Calculated maximum gap near the Fermi level and defect formation energy for nitrogen vacancies

For 10 nitrogen vacancies, maximum gap near the Fermi level and defect formation energy were calculated with PBE in VASP, and the table gives the results.

```
crystal   crystal structure                                                    defect  max. gap near the Fermi level (eV)  defect formation energy (eV)
Ga3AlN4                P3m1                 N vacancy (site 3 of 4), cell of 31 atoms                                 2.1                          5.01
Al2GaN3              Cmc2_1                N vacancy (next to 4 Al), cell of 23 atoms                                 2.3                          5.60
Si2GeN4               I-42d                               N vacancy, cell of 27 atoms                                 1.0                          4.03
Si5GeN8                  Pm                 N vacancy (site 5 of 8), cell of 27 atoms                                 1.1                          5.24
YSc6AlN8               C2/m  N vacancy (next to 1 Al, 4 Sc and 1 Y), cell of 31 atoms                                 0.3                          3.10
BN              zinc blende                               N vacancy, cell of 31 atoms                                 3.4                          5.38
Si3Ge3N8               Imm2                 N vacancy (site 1 of 4), cell of 27 atoms                                 0.7                          3.66
AlIn2N3                P3m1                 N vacancy (site 2 of 6), cell of 47 atoms                                 0.4                          3.03
SrLiN              P4_2/mmc                               N vacancy, cell of 23 atoms                                 0.5                          2.25
LiSiNO               Pca2_1                               N vacancy, cell of 31 atoms                                 2.1                          5.35
```

At the ends of the defect formation energy range stand the N vacancy in SrLiN, with 2.25 eV, and the N vacancy in Al2GaN3, with 5.60 eV. Broadly, defect formation energy rises with maximum gap near the Fermi level. An exception is the N vacancy in SrLiN. Its maximum gap near the Fermi level, 0.5 eV, is larger than that of the N vacancy in YSc6AlN8, 0.3 eV, but its defect formation energy, 2.25 eV, is lower than the 3.10 eV of the N vacancy in YSc6AlN8.